**Calculated mean nearest-neighbour distance and Poisson's ratio of crystals that contain antimony**

The values in this table come from MACE-MPA-0+D3(BJ) calculations in MACE and cover the mean nearest-neighbour distance and Poisson's ratio of 11 crystals that contain antimony.

| crystal | structure | mean nearest-neighbour distance (Å) | Poisson's ratio |
|---|---|---|---|
| Al3Ga3SbAs5 | Cm | 2.4649 | 0.31 |
| In5Sb2AsP2 | R3m | 2.6307 | 0.35 |
| Sb2Te2Se | P-1 | 2.9338 | 0.29 |
| Ga3InSb4 | P-43m | 2.6825 | 0.31 |
| BiSbTe2Se | C2/m | 3.0021 | 0.28 |
| Zn4Sn4SbP7 | P1 | 2.4223 | 0.32 |
| LiInBi4Sb4Te14 | P2/m | 3.0179 | 0.30 |
| Bi2Sb6Te6SeS5 | Pm | 2.8800 | 0.30 |
| BiSb3Te4Se2 | Cm | 2.9909 | 0.28 |
| Bi2Sb4Te9 | Cm | 3.0462 | 0.30 |
| NaSbP2Se6 | C2 | 2.3434 | 0.34 |

Among the 3 crystals that contain phosphorus, the mean Poisson's ratio is 0.34, against 0.30 for all other entries. Ranking the crystals by Poisson's ratio and by mean nearest-neighbour distance gives broadly opposite orders, with a higher Poisson's ratio usually meaning a smaller mean nearest-neighbour distance. The tendency does not hold between Bi2Sb4Te9 and BiSb3Te4Se2: the Poisson's ratio is 0.30 for Bi2Sb4Te9 and 0.28 for BiSb3Te4Se2, but the mean nearest-neighbour distance is 3.0462 Å for Bi2Sb4Te9 and 2.9909 Å for BiSb3Te4Se2, so Bi2Sb4Te9 has the larger mean nearest-neighbour distance. Another exception involves In5Sb2AsP2 and Zn4Sn4SbP7. The Poisson's ratio of In5Sb2AsP2 is higher than that of Zn4Sn4SbP7, at 0.35 versus 0.32, but its mean nearest-neighbour distance of 2.6307 Å is larger than the 2.4223 Å of Zn4Sn4SbP7. Whether each of these crystals can actually be made lies outside what such calculations show, and some exist only on paper.